### A data brief on crystals of space group Pmm2: densities of states near the Fermi level

We calculated the densities of states near the Fermi level of 9 crystals of space group Pmm2 with PW91, using FLEUR MaX-R8.1. The results are summarized in the table. These calculations start from structures that had already been relaxed with PBE. The mean atomic mass in the table follows from the chemical formula alone.

| crystal | DOS within 0.2 eV of the Fermi level (states/eV per atom) | mean atomic mass (u) |
|---|---|---|
| Fe3Ni5 | 0.991 | 57.6 |
| TaCrCN | 0.201 | 64.7 |
| TaWN2 | 0.404 | 98.2 |
| In2CuAg5 | 0.340 | 104.1 |
| GaAg6Bi | 0.303 | 115.7 |
| TaNbPtRu5 | 0.962 | 121.8 |
| Pt2SiGe | 0.538 | 122.7 |
| CuAg5Bi2 | 0.387 | 127.6 |
| PtIrW2 | 0.498 | 188.7 |

Knowing the mean atomic mass of a crystal here says little about its density of states near the Fermi level. At 0.991 states/eV per atom, the density of states near the Fermi level of Fe3Ni5 is the highest in the set. At the other end is TaCrCN, with 0.201 states/eV per atom.